Crystals of space group P4/nmm: net spin moments per atom

The table covers 9 crystals of space group P4/nmm. Its columns give the net spin moments per atom, computed with PBEsol in Quantum ESPRESSO 7.5. The geometries come from an earlier relaxation with PBE. Mean atomic mass comes from the chemical formula alone. No calculation was needed for it.

```
crystal	mean atomic mass (u)	net moment per atom (μB)
NiRh	80.8	0.353
CoCu	61.2	0.808
VMnP	45.6	0.340
NiCu	61.1	0.230
NiPd	82.6	0.496
Sr2FeO3F	42.6	0.621
LaCoPO	61.2	0.125
KMnP	41.7	0.550
TiBrCl	54.4	0.667
```

The net spin moment per atom ranges from 0.125 μB for LaCoPO to 0.808 μB for CoCu. Do not look for a pattern between net spin moment per atom and mean atomic mass here. The table shows none. 3 crystals in the table contain phosphorus. Their mean net spin moment per atom is 0.338 μB. The rest average 0.529 μB.